Here we have 7 crystals of space group P4/nmm that contain selenium, and the table gives their lattice parameter a and formation energy as we calculate them with LDA in CP2K 2026.2. Unlike the other columns, the mean atomic mass follows from the formula rather than from the calculations.

| crystal | a (Å) | formation energy (eV/atom) | mean atomic mass (u) |
|---|---|---|---|
| NiSe | 3.52 | -0.20 | 68.83 |
| Sb2Se2O | 3.92 | -0.54 | 83.49 |
| Zn2SeS | 3.61 | -0.53 | 60.45 |
| As2Se2O | 3.66 | -0.34 | 64.76 |
| Cd2SeS | 3.88 | -0.51 | 83.96 |
| P2Se2O | 3.51 | -0.22 | 47.18 |
| CuSe | 3.68 | -0.08 | 71.26 |

If we scan the lattice parameter a column, Sb2Se2O comes out on top and P2Se2O ends up at the bottom. When the mean atomic mass goes up, the lattice parameter a mostly goes up with it. Compare NiSe with Zn2SeS. With 68.83 u against 60.45 u, NiSe has the higher mean atomic mass, yet its lattice parameter a of 3.52 Å comes out smaller than the 3.61 Å we find for Zn2SeS. P2Se2O 3.51 Å, As2Se2O 3.66 Å, Sb2Se2O 3.92 Å: we swap one element for the next one down its group, and the lattice parameter a goes up at every step.